# Distance to the site's neighbours and change in volume per atom of copper-doped crystals

For 14 copper-doped crystals the table gives distance to the site's neighbours and change in volume per atom, each value calculated at the PET-OMat-S level with UPET.

| crystal | crystal structure | defect | mean distance to neighbours (Å) | change in volume (%) |
|---|---|---|---|---|
| CdSe | wurtzite | Cu-doped, cell of 36 atoms | 2.466 | -1.862 |
| GeSn2Te2Se | P3m1 | Cu-doped, cell of 24 atoms | 2.435 | -1.340 |
| MgAl2Ir | Heusler | Cu-doped, cell of 32 atoms | 2.571 | -1.091 |
| AuPd | R-3m | Cu-doped, cell of 32 atoms | 2.811 | -1.049 |
| K2PtC2 | P-3m1 | Cu-doped, cell of 30 atoms | 1.890 | -0.913 |
| Mg2Ge | antifluorite | Cu-doped, cell of 48 atoms | 2.747 | -0.786 |
| Pt2SiGe | Pmc2_1 | Cu-doped, cell of 32 atoms | 2.701 | -0.537 |
| NbN | NiAs type | Cu-doped, cell of 36 atoms | 2.309 | -0.399 |
| Mg3AlPt2 | Fd-3m | Cu-doped, cell of 24 atoms | 2.819 | -0.274 |
| Mg4ZnO5 | R-3m | Cu-doped, cell of 40 atoms | 2.171 | -0.048 |
| La4MgS6O | P6_3mc | Cu-doped, cell of 48 atoms | 2.752 | 0.067 |
| RuSi | CsCl type | Cu-doped, cell of 32 atoms | 2.543 | 0.190 |
| CoSi | P2_13 | Cu-doped, cell of 32 atoms | 2.563 | 0.419 |
| CoNi3Si4 | Pm | Cu-doped, cell of 32 atoms | 2.517 | 0.609 |

If you try to line up the changes in volume per atom against the distances to the site's neighbours, no clear pattern comes out for these crystals. Cu-doped CoNi3Si4 comes out with the largest change in volume per atom in the table, 0.609 %, while Cu-doped CdSe has the smallest, -1.862 %.